For 18 films with (100) faces that contain nitrogen, the surface energy, work function, density of states near the Fermi level and mean nearest-neighbour distance were calculated with PBEsol in the unnamed plane-wave code. The values are given below.

| crystal | crystal structure | film | surface energy (J/m²) | work function (eV) | DOS within 0.2 eV of the Fermi level (states/eV per atom) | mean nearest-neighbour distance (Å) |
|---|---|---|---|---|---|---|
| Ti3Cr2N5(100) | C2/m | 12.8 Å | 2.70 | 3.66 | 0.40 | 1.9586 |
| Zr3HfN4(100) | Imm2 | 4.7 Å | 2.78 | 3.66 | 0.66 | 2.1055 |
| Ga3Sb2N(100) | I-4m2 | 7.8 Å | 0.23 | 4.28 | 0.17 | 2.2820 |
| Th2CoN3(100) | Immm | 7.0 Å | 2.11 | 3.30 | 0.41 | 2.0661 |
| ZrHfN(100) | Cmmm | 3.7 Å | 2.30 | 3.79 | 0.78 | 2.1778 |
| Zr2N(100) | rutile | 13.4 Å | 2.64 | 3.35 | 0.81 | 2.2272 |
| ZrTi5N6(100) | C2/m | 19.2 Å | 1.77 | 3.04 | 0.43 | 2.0819 |
| Ti2N(100) | I4_1/amd | 4.1 Å | 2.04 | 3.40 | 0.57 | 2.0429 |
| NbW2CN2(100) | C2 | 9.1 Å | 3.41 | 3.68 | 0.38 | 2.1051 |
| Ta2CN(100) | Imm2 | 7.4 Å | 3.14 | 4.41 | 0.57 | 2.1203 |
| Ti4MoN5(100) | C2/m | 17.2 Å | 2.91 | 4.10 | 0.38 | 2.0291 |
| Hf4N3(100) | I4/mmm | 4.5 Å | 1.77 | 2.70 | 0.47 | 2.2088 |
| ZrTi4N5(100) | C2/m | 4.4 Å | 3.03 | 4.11 | 0.48 | 1.9318 |
| TiMoN(100) | Imma | 8.3 Å | 2.22 | 3.63 | 0.68 | 2.0103 |
| Zr3Hf2N5(100) | C2/m | 18.5 Å | 2.90 | 4.02 | 0.35 | 2.1870 |
| V8N(100) | P4_2/mnm | 8.6 Å | 2.96 | 4.75 | 1.10 | 2.1837 |
| Ta2Mo2CN(100) | I-4m2 | 6.5 Å | 2.36 | 4.17 | 0.76 | 2.0812 |
| Nb4CN2(100) | I-4m2 | 8.8 Å | 1.89 | 3.37 | 0.54 | 2.1130 |

The highest density of states near the Fermi level in the table is found for V8N(100) (1.10 states/eV per atom), the lowest for Ga3Sb2N(100) (0.17 states/eV per atom). The mean nearest-neighbour distance does not follow the density of states near the Fermi level in any clear way here.